Results for films with (11-20) faces: band gap, ionisation energy and electron affinity

With the unnamed code, the band gap, ionisation energy and electron affinity were computed at the HSE06 level for 9 films with (11-20) faces, which are collected in the following table. The crystal structures used here had been relaxed beforehand with r2SCAN.

```
crystal,crystal structure,film,band gap (eV),ionisation energy (eV),electron affinity (eV)
SrCaCu2P2(11-20),P-3m1,4.0 Å,1.6,3.86,2.30
MgMoN2(11-20),P6_3/mmc,7.2 Å,0.8,3.88,3.12
CsCd4P3(11-20),R-3m,10.9 Å,0.8,4.27,3.48
SnPbSe2(11-20),R-3m,17.3 Å,1.0,4.66,3.68
Si5C3(11-20),P3m1,6.3 Å,0.2,4.80,4.62
KYS2(11-20),R-3m,6.1 Å,2.8,4.84,2.02
ScGaCu2O4(11-20),P-3m1,6.2 Å,2.4,5.13,2.70
Ga2In3As3P2(11-20),R3m,8.2 Å,1.8,5.46,3.65
GaAlN2(11-20),R3m,6.3 Å,3.2,6.39,3.16
```

The band gap and the ionisation energy largely increase together: the higher the ionisation energy, the larger the band gap in most cases. One deviation is found for Si5C3(11-20) and SrCaCu2P2(11-20). The ionisation energy is 4.80 eV for Si5C3(11-20) and 3.86 eV for SrCaCu2P2(11-20), while the band gap is 0.2 eV and 1.6 eV, so the band gap of Si5C3(11-20) is smaller despite its higher ionisation energy. The ionisation energy ranges from 3.86 eV for SrCaCu2P2(11-20) to 6.39 eV for GaAlN2(11-20). A similar ionisation energy does not imply a similar band gap, as seen for Si5C3(11-20) (4.80 eV, 0.2 eV) and KYS2(11-20) (4.84 eV, 2.8 eV). The 3 crystals that contain gallium have a mean ionisation energy of 5.66 eV, the remaining ones a mean of 4.38 eV.